# Poisson's ratio, formation energy and lattice parameter a of crystals of the Cu3Au type: calculated values

For 20 crystals of the Cu3Au type, I calculated the Poisson's ratio, formation energy and lattice parameter a with PET-OMat-S in UPET 0.3.1. The results are in the table below.

\begin{tabular}{lrrr}
\hline
crystal & Poisson's ratio & formation energy (eV/atom) & a (Å) \\
\hline
Fe3Ru & 0.15 & 0.14 & 3.5699 \\
Co3Rh & 0.21 & 0.05 & 3.6215 \\
CoIr3 & 0.24 & 0.04 & 3.7937 \\
VRh3 & 0.24 & -0.38 & 3.8003 \\
NiRu3 & 0.28 & 0.19 & 3.7446 \\
PdRh3 & 0.30 & 0.09 & 3.8562 \\
Al3Co & 0.30 & -0.22 & 3.7874 \\
TaRu3 & 0.31 & -0.18 & 3.8965 \\
InFe3 & 0.31 & 0.17 & 3.8121 \\
LaPd3 & 0.32 & -0.81 & 4.2300 \\
AgRh3 & 0.32 & 0.28 & 3.9037 \\
Pd3Ir & 0.33 & 0.13 & 3.9131 \\
Fe3Si & 0.33 & -0.26 & 3.5732 \\
CoPt3 & 0.33 & -0.07 & 3.8824 \\
Li3Sc & 0.35 & 0.25 & 4.3983 \\
FeCu3 & 0.36 & 0.20 & 3.6320 \\
Pd3Pt & 0.39 & -0.04 & 3.9429 \\
Fe3Ag & 0.39 & 0.32 & 3.7705 \\
TaPd3 & 0.41 & -0.33 & 3.9742 \\
Ta3Cu & 0.43 & 0.13 & 4.0699 \\
\hline
\end{tabular}

The highest formation energy belongs to Fe3Ag (0.32 eV/atom), and the lowest formation energy to LaPd3 (-0.81 eV/atom). Across these crystals, the formation energy and the lattice parameter a vary without any clear relation to each other.